# Table of elastic constant C44 and bulk modulus, crystals that contain silicon

Below are 12 crystals that contain silicon. For each, elastic constant C44 and bulk modulus were calculated with PBE, using the unnamed code.

| crystal | C44 (GPa) | bulk modulus (GPa) |
|---|---|---|
| Mn2CoSi (F-43m) | 151.9 | 216 |
| TiWSi2 (P-6m2) | 135.4 | 169 |
| MnAlCoSi (F-43m) | 121.5 | 207 |
| HfTiSi2O8 (I-4m2) | 103.3 | 210 |
| IrSi (P2_13) | 87.6 | 247 |
| Si7C (P-43m) | 86.3 | 104 |
| HfSi2 (P6_422) | 80.6 | 138 |
| Si14GeSn (P-42m) | 68.0 | 82 |
| Si2Ge3Sn (I-4m2) | 53.2 | 63 |
| Si2Sn (P3m1) | 38.1 | 63 |
| Co2Si (antifluorite) | 33.1 | 186 |
| LaZn3Si2 (P6/mmm) | 28.3 | 76 |

The elastic constant C44 is highest for Mn2CoSi (151.9 GPa) and lowest for LaZn3Si2 (28.3 GPa). Where the elastic constant C44 is higher, the bulk modulus is mostly higher too. TiWSi2 and IrSi break the trend. The elastic constant C44 is higher for TiWSi2 (135.4 GPa) than for IrSi (87.6 GPa). The bulk modulus is lower for TiWSi2 (169 GPa) than for IrSi (247 GPa). The crystals that contain tin number 3. Their elastic constant C44 is 53.1 GPa on average, against 92.0 GPa for the others.